## Crystals of space group P-6m2 that contain tin: volume per atom and density

The table gives calculated volume per atom and density for 7 crystals of space group P-6m2 that contain tin. The calculations were done in the unnamed plane-wave code at the r2SCAN level. Unlike the other columns, the mean atomic mass is taken from the formula and not from the calculations.

```
crystal      mean atomic mass (u)  volume per atom (Å³)  density (g/cm³)
InAu6Sn                     176.9                18.920           15.527
InAg6Sn                     110.1                18.598            9.830
InCu6Sn                      76.9                13.938            9.156
Ti12TlCd2Sn                  70.1                17.869            6.519
V3Fe3Sn2                     69.7                14.728            7.861
CaLiSn                       55.2                25.036            3.664
SnSiO4                       35.1                22.212            2.626
```

InAu6Sn comes out with the highest density in the table, 15.527 g/cm³, while SnSiO4 has the lowest, 2.626 g/cm³. Crystals with a higher density mostly also have a higher mean atomic mass.

This does not hold for V3Fe3Sn2 and Ti12TlCd2Sn, though: the density of V3Fe3Sn2 is higher (7.861 g/cm³ compared with 6.519 g/cm³), yet its mean atomic mass is lower than that of Ti12TlCd2Sn (69.7 u compared with 70.1 u). The lower density of Ti12TlCd2Sn comes from the extra space its atoms need. Its volume per atom is 17.869 Å³, while that of V3Fe3Sn2 is 14.728 Å³. This outweighs the heavier atoms of Ti12TlCd2Sn. In InCu6Sn 9.156 g/cm³, InAg6Sn 9.830 g/cm³, InAu6Sn 15.527 g/cm³, only one element is replaced, each time by the one below it in the same group, and the density keeps rising.